**Bulk modulus, minimum optical phonon frequency and band gap for a set of crystals that contain aluminium**

The bulk modulus, minimum optical phonon frequency and band gap in the following table are calculated values. They were obtained with PBE in the unnamed plane-wave code for 11 crystals that contain aluminium.

\begin{tabular}{lrrr}
\hline
crystal & bulk modulus (GPa) & min. optical phonon at Γ (cm⁻¹) & band gap (eV) \\
\hline
Al3Ga3Ni2Pt2 (Pm) & 133 & 72 & 0.000 \\
TiAl2Pt (Heusler) & 141 & 136 & 0.000 \\
AlInPt5 (P4/mmm) & 180 & 58 & 0.000 \\
AlGaPN (P3m1) & 106 & 76 & 0.000 \\
AlGaO3 (cubic perovskite) & 164 & -295 & 0.000 \\
Sc3Al2N5 (C2/m) & 209 & 89 & 0.683 \\
Ti2AlCuO6 (R3) & 186 & 72 & 1.027 \\
ScAlIn2N4 (Cm) & 140 & 103 & 1.140 \\
Al2S3 (R-3c) & 96 & 164 & 2.439 \\
AlGaO3 (C2/m) & 169 & 122 & 3.148 \\
Y2ScAlO6 (R3) & 158 & 152 & 4.409 \\
\hline
\end{tabular}

With 164 cm⁻¹, the minimum optical phonon frequency of Al2S3 is the highest in this table. The minimum optical phonon frequency of AlGaO3 (cubic perovskite), −295 cm⁻¹, is the lowest. If you compare the band gap and the minimum optical phonon frequency column, you will see that a larger band gap mostly goes with a higher minimum optical phonon frequency. Not every pair fits. Take Ti2AlCuO6 (band gap 1.027 eV, minimum optical phonon frequency 72 cm⁻¹) and TiAl2Pt (band gap 0.000 eV, minimum optical phonon frequency 136 cm⁻¹): Ti2AlCuO6 has the larger band gap, yet its minimum optical phonon frequency is lower. Averaged over the 4 crystals that contain gallium, the minimum optical phonon frequency comes to −6 cm⁻¹. The other crystals average 111 cm⁻¹. By convention, the table gives imaginary phonon frequencies as negative values. If such a value occurs, the structure is not stable in this form.